With LDA in VASP, the minimum direct gaps were calculated for 11 crystals that contain beryllium, and the table collects the results. Only the mean atomic mass is taken directly from the formula.

| crystal | minimum direct gap (eV) | mean atomic mass (u) |
|---|---|---|
| BeCd3Hg3S7 (R3m) | 0.16 | 83.75 |
| Zn3BeHg3S7 (R3m) | 0.30 | 73.67 |
| Be2Cd2HgTe5 (R3m) | 0.53 | 108.14 |
| BeCl2 (fluorite) | 1.78 | 26.64 |
| BeSe (NiAs type) | 2.43 | 43.99 |
| MgBe2P2 (P-3m1) | 2.72 | 20.86 |
| BeGeN2 (I-42d) | 3.13 | 27.41 |
| BeSiN2 (I-42d) | 3.46 | 16.28 |
| BeCN2 (I-42d) | 3.75 | 12.26 |
| ZnBe5O6 (Cm) | 4.60 | 17.20 |
| BeO (P4_2/mnm) | 7.42 | 12.51 |

Of the crystals listed, BeO has the largest minimum direct gap, at 7.42 eV, and BeCd3Hg3S7 the smallest minimum direct gap, at 0.16 eV. As a tendency, crystals whose mean atomic mass is higher have a smaller minimum direct gap.

The tendency does not hold for Be2Cd2HgTe5 and BeCd3Hg3S7: the mean atomic mass of Be2Cd2HgTe5 is higher (108.14 u against 83.75 u), but its minimum direct gap, 0.53 eV, is larger than that of BeCd3Hg3S7, 0.16 eV. A mean minimum direct gap of 0.33 eV holds for the 3 crystals that contain mercury, and one of 3.66 eV for the others. Along the series BeCN2 3.75 eV, BeSiN2 3.46 eV, BeGeN2 3.13 eV, in which one element moves down its group, the minimum direct gap falls at every step.

Whether every one of these crystals can be made is not settled by such calculations. Some exist only on paper.